## Crystals of four elements: calculated volume per atom and formation energy

The table below contains 14 crystals of four elements, together with their volume per atom and formation energy as calculated in MACE 0.3.16 with MACE-MPA-0. The mean atomic masses are obtained from the formulas, not from the calculations.

| crystal | structure | volume per atom (Å³) | formation energy (eV/atom) | mean atomic mass (u) |
|---|---|---|---|---|
| Si4SnPbC4 | Imm2 | 14.113 | 0.18 | 48.6 |
| GaIn2Tl2Sb5 | Imm2 | 35.502 | -0.02 | 131.7 |
| Al3GaAs2P2 | Pm | 22.166 | -0.51 | 45.3 |
| TiMo2SnS8 | C2/m | 20.628 | -0.67 | 51.2 |
| Ti4Ni3PdSi4 | Pm | 13.679 | -0.84 | 48.9 |
| CdCu2SiO4 | P-3m1 | 12.113 | -1.04 | 41.4 |
| Ba2H3NO6 | P-62m | 13.821 | -1.71 | 32.3 |
| Ca2LiReO6 | Fm-3m | 11.647 | -2.38 | 36.9 |
| Sc3Zn2InO8 | Cm | 12.877 | -2.65 | 36.3 |
| YScGa2O6 | R3 | 11.659 | -2.76 | 36.9 |
| Ba2LaNbO6 | P4/mmm | 17.151 | -2.94 | 60.2 |
| ZrHf2GeO8 | C222 | 13.528 | -3.13 | 54.1 |
| ZrHfTa2O8 | Pm | 11.082 | -3.14 | 63.3 |
| LuSc2TiO6 | R32 | 12.022 | -3.34 | 40.9 |

In most cases, the crystals with a larger volume per atom are also those with a higher formation energy. One exception concerns Ba2LaNbO6 and CdCu2SiO4. The volume per atom is larger for Ba2LaNbO6 (17.151 Å³) than for CdCu2SiO4 (12.113 Å³), while the formation energy of Ba2LaNbO6, at -2.94 eV/atom, is lower than that of CdCu2SiO4, at -1.04 eV/atom. The 9 crystals that contain oxygen have a mean formation energy of -2.57 eV/atom, while the others have a mean of -0.37 eV/atom. Although the volume per atom of CdCu2SiO4 (12.113 Å³) is close to that of LuSc2TiO6 (12.022 Å³), their formation energy differs clearly: -1.04 eV/atom against -3.34 eV/atom. The highest formation energy in the table belongs to Si4SnPbC4, at 0.18 eV/atom, and the lowest to LuSc2TiO6, at -3.34 eV/atom.